Calculated distance to the site's neighbours and change in volume per atom of strontium-doped crystals

For 7 strontium-doped crystals, the table gives the distance to the site's neighbours and change in volume per atom as obtained from r2SCAN calculations carried out with the unnamed plane-wave code.

<table>
<tr><th>crystal</th><th>crystal structure</th><th>defect</th><th>mean distance to neighbours (Å)</th><th>change in volume (%)</th></tr>
<tr><td>BaSb2O6</td><td>P-31m</td><td>Sr-doped, cell of 54 atoms</td><td>2.64</td><td>−1.3</td></tr>
<tr><td>ThSc3As4</td><td>Pm-3m</td><td>Sr-doped, cell of 32 atoms</td><td>2.86</td><td>0.3</td></tr>
<tr><td>YP5</td><td>P2_1/m</td><td>Sr-doped, cell of 36 atoms</td><td>3.13</td><td>1.4</td></tr>
<tr><td>La5Sb3</td><td>P6_3/mcm</td><td>Sr-doped, cell of 32 atoms</td><td>3.43</td><td>0.4</td></tr>
<tr><td>La5Pb3</td><td>P6_3/mcm</td><td>Sr-doped, cell of 32 atoms</td><td>3.52</td><td>0.4</td></tr>
<tr><td>Th3Y</td><td>Cu3Au type</td><td>Sr-doped, cell of 32 atoms</td><td>3.68</td><td>1.2</td></tr>
<tr><td>Cs2SeBr6</td><td>Fm-3m</td><td>Sr-doped, cell of 36 atoms</td><td>3.68</td><td>−3.0</td></tr>
</table>

Between the change in volume per atom and the distance to the site's neighbours there is no clear relation in this table. The largest change in volume per atom in the table belongs to Sr-doped YP5 (1.4 %), the smallest to Sr-doped Cs2SeBr6 (−3.0 %).